**Computed band gaps of selected crystals of three elements**

Listed are 11 crystals of three elements together with their band gaps. The values were calculated in VASP 6.6.1 with r2SCAN+D3(BJ). The calculations start from structures that had already been relaxed at the PBE level. Unlike the other columns, the mean atomic mass is obtained from the formula alone and not from the calculations.

```
crystal           mean atomic mass (u)  band gap (eV)
AlPO4 (P2_1)                      20.3           6.09
Mg5ZnO6 (C2/m)                    23.6           4.12
CdSO4 (Pmn2_1)                    34.7           3.72
Al3InN4 (Pm-3m)                   31.5           2.59
LiBeP (P4/nmm)                    15.6           1.56
Al4GaSb5 (I-4)                    78.6           1.33
Cd2SeS (P3m1)                     84.0           1.05
LaBiTe3 (Cmcm)                   146.1           0.20
Zn2AuSn2 (Ccc2)                  113.0           0.00
CdAuSn2 (P-6m2)                  136.7           0.00
LaAsTe3 (P2_1/m)                 119.3           0.00
```

A mean band gap of 4.64 eV is found for the 3 entries that contain oxygen, compared with 0.84 eV for the rest of the table. The band gap and the mean atomic mass tend to move in opposite directions: where the band gap is larger, the mean atomic mass is mostly lower.

One departure from this pattern concerns Mg5ZnO6 and LiBeP. The band gap of Mg5ZnO6 is larger (4.12 eV against 1.56 eV), while its mean atomic mass is higher (23.6 u against 15.6 u). Another case of this kind concerns LaBiTe3 and Zn2AuSn2. The band gap of LaBiTe3 is larger, at 0.20 eV as opposed to 0.00 eV, while its mean atomic mass is higher, with 146.1 u for LaBiTe3 and 113.0 u for Zn2AuSn2.